Density of states near the Fermi level and formation energy computed for crystals that contain boron

For 9 crystals that contain boron, the density of states near the Fermi level and formation energy were calculated at the PBEsol level using VASP 6.6.1. The results are collected in the following table.

```json
[
  {"crystal": "B2AsN (C2/m)", "DOS within 0.2 eV of the Fermi level (states/eV per atom)": 0.13, "formation energy (eV/atom)": -0.129},
  {"crystal": "CrCoB2 (Pmn2_1)", "DOS within 0.2 eV of the Fermi level (states/eV per atom)": 0.86, "formation energy (eV/atom)": -0.452},
  {"crystal": "AlRe2B2 (Cmmm)", "DOS within 0.2 eV of the Fermi level (states/eV per atom)": 0.31, "formation energy (eV/atom)": -0.236},
  {"crystal": "Na2TlBC2 (P-6m2)", "DOS within 0.2 eV of the Fermi level (states/eV per atom)": 0.25, "formation energy (eV/atom)": 1.188},
  {"crystal": "Cr3B4 (Immm)", "DOS within 0.2 eV of the Fermi level (states/eV per atom)": 0.65, "formation energy (eV/atom)": -0.513},
  {"crystal": "LaScB4C4 (P4/m)", "DOS within 0.2 eV of the Fermi level (states/eV per atom)": 0.20, "formation energy (eV/atom)": -0.395},
  {"crystal": "MnCoB2 (I-4m2)", "DOS within 0.2 eV of the Fermi level (states/eV per atom)": 0.63, "formation energy (eV/atom)": -0.493},
  {"crystal": "TaMo2B6 (P6/mmm)", "DOS within 0.2 eV of the Fermi level (states/eV per atom)": 0.48, "formation energy (eV/atom)": -0.456},
  {"crystal": "AlB4Sb2N3 (Cm)", "DOS within 0.2 eV of the Fermi level (states/eV per atom)": 0.24, "formation energy (eV/atom)": -0.310}
]
```

A higher formation energy mostly goes with a lower density of states near the Fermi level in this table. The trend does not hold for every pair. CrCoB2 has the higher formation energy (−0.452 eV/atom against −0.493 eV/atom), yet its density of states near the Fermi level is higher than that of MnCoB2 (0.86 states/eV per atom against 0.63 states/eV per atom).